## Volume per atom and net spin moment per atom of crystals that contain bismuth

For 8 crystals that contain bismuth I ran PBE+U calculations in VASP to get the volume per atom and net spin moment per atom. The values are in the table. The mean atomic mass is fixed by the formula, so it is not part of the calculated results.

| crystal | structure | volume per atom (Å³) | mean atomic mass (u) | net moment per atom (μB) |
|---|---|---|---|---|
| Rb2Mn2Bi2O7 | P-3m1 | 21.8 | 62.37 | 0.61 |
| CrRh2BiO6 | R3 | 12.0 | 56.28 | 0.30 |
| NiBiO2F2 | C2/c | 13.3 | 56.28 | 0.50 |
| CrMoBiO6 | P4_2nm | 12.7 | 50.32 | 0.33 |
| Fe3BiO6 | Cmcm | 13.9 | 47.25 | 0.50 |
| Cr2Co3BiO8 | R-3m | 11.9 | 44.13 | 0.29 |
| NaNi2BiF8 | I422 | 13.2 | 41.78 | 0.33 |
| Na3Co2BiO6 | C2/m | 12.0 | 40.98 | 0.50 |

- The net spin moment per atom and the volume per atom tend to rise together in this table, although a few rows break the pattern.
- I note Na3Co2BiO6 as an exception. Against NaNi2BiF8, it has the larger net spin moment per atom (0.50 μB against 0.33 μB), while its volume per atom is smaller (12.0 Å³ against 13.2 Å³).
- The net spin moment per atom runs from 0.29 μB for Cr2Co3BiO8 up to 0.61 μB for Rb2Mn2Bi2O7.